## Calculated volume per atom, band gap, density and shortest interatomic distance for crystals that contain hafnium

This table collects calculated volume per atom, band gap, density and shortest interatomic distance for 6 crystals that contain hafnium. The calculations used r2SCAN and were carried out in the unnamed plane-wave code.

| crystal | structure | volume per atom (Å³) | band gap (eV) | density (g/cm³) | shortest distance (Å) |
|---|---|---|---|---|---|
| HfCdO3 | cubic perovskite | 13.5 | 0.00 | 8.34 | 2.036 |
| HfC | rock salt | 12.5 | 0.00 | 12.66 | 2.320 |
| HfN | rock salt | 11.6 | 0.00 | 13.79 | 2.263 |
| HfO2 | P2_1/c | 11.5 | 4.59 | 10.10 | 2.041 |
| HfO2 | Pca2_1 | 11.1 | 4.97 | 10.47 | 2.031 |
| HfO2 | P4_2/nmc | 11.1 | 5.27 | 10.50 | 2.059 |

There is an inverse tendency: where the volume per atom is larger, the band gap is usually smaller.